## Table of lattice parameter c and formation energy for crystals of space group I4/mcm that contain tellurium

The following table holds results for 6 crystals of space group I4/mcm that contain tellurium, namely their lattice parameter c and formation energy. These were computed with PET-OMat-S in UPET 0.3.1. The mean atomic mass in the table is not a result of the calculations. It follows directly from the chemical formula.

```
crystal,c (Å),formation energy (eV/atom),mean atomic mass (u)
RbInTe2,7.54,-0.7213,114
KInTe2,7.46,-0.7156,102
InTlTe2,7.32,-0.3860,144
NaInTe2,7.29,-0.5895,98
InTe,7.24,-0.3091,121
GaTlTe2,6.95,-0.3810,132
```

Looking at the lattice parameter c column, RbInTe2 comes out on top with 7.54 Å and GaTlTe2 at the bottom with 6.95 Å. Across most of the table, the crystals with a higher formation energy are the ones with a smaller lattice parameter c. One exception is InTlTe2 compared with NaInTe2: its formation energy is higher, -0.3860 eV/atom against -0.5895 eV/atom, but its lattice parameter c of 7.32 Å is larger than the 7.29 Å of NaInTe2. A steady rise in the lattice parameter c is seen in the series NaInTe2 7.29 Å, KInTe2 7.46 Å, RbInTe2 7.54 Å, where one element is replaced by the next one down its group.